# Crystals of space group P6_3/mmc: formation energy, density and volume per atom

Formation energy, density and volume per atom were calculated for 12 crystals of space group P6_3/mmc with TPSS in VASP 6.6.1 and are collected below. The mean atomic mass column comes from the formula, not from the calculations.

| crystal | formation energy (eV/atom) | mean atomic mass (u) | density (g/cm³) | volume per atom (Å³) |
|---|---|---|---|---|
| TiAlAu | -0.494 | 90.61 | 9.29 | 16.20 |
| MgIn2Pb | 0.088 | 115.29 | 6.65 | 28.77 |
| RuSi | 0.086 | 64.58 | 6.37 | 16.84 |
| TiAlAg | -0.159 | 60.91 | 6.17 | 16.40 |
| ZrN | -1.638 | 52.62 | 6.15 | 14.20 |
| YAlO3 | -3.342 | 32.78 | 4.58 | 11.88 |
| TiN | -1.654 | 30.94 | 4.56 | 11.28 |
| SrO | -2.724 | 51.81 | 4.18 | 20.59 |
| Na2MgPb | -0.138 | 69.37 | 3.94 | 29.26 |
| Al3Ge | 0.094 | 38.39 | 3.78 | 16.86 |
| ScN | -1.874 | 29.48 | 3.61 | 13.56 |
| Al3Si | 0.111 | 27.26 | 2.89 | 15.64 |

- Where the mean atomic mass is higher, the volume per atom is mostly larger too.
- Counterexample: mean atomic mass of TiAlAu is higher than that of SrO (90.61 u, 51.81 u), yet the volume per atom of TiAlAu is smaller (16.20 Å³, 20.59 Å³).
- 3 crystals contain nitrogen. Their mean volume per atom is 13.01 Å³, against 19.16 Å³ for the rest.